This table holds the minimum direct gap and formation energy of 6 crystals of space group P4/m that contain oxygen, calculated with PBE in GPAW.

| crystal | minimum direct gap (eV) | formation energy (eV/atom) |
|---|---|---|
| Sr2HfPbO6 | 1.63 | -2.49 |
| Na2TaNbO6 | 2.23 | -2.57 |
| Sr2HfTiO6 | 2.71 | -3.20 |
| Sr2ZrSnO6 | 3.63 | -2.75 |
| Sr2ZrHfO6 | 3.65 | -3.30 |
| Sr2HfSnO6 | 3.78 | -2.76 |

As a rule in this table, a higher formation energy goes together with a smaller minimum direct gap. One pair that does not fit is Sr2ZrSnO6 (formation energy -2.75 eV/atom, minimum direct gap 3.63 eV) and Sr2HfTiO6 (formation energy -3.20 eV/atom, minimum direct gap 2.71 eV). The formation energy of Sr2ZrSnO6 is higher, and still its minimum direct gap is larger. The minimum direct gap ranges from 1.63 eV for Sr2HfPbO6 to 3.78 eV for Sr2HfSnO6.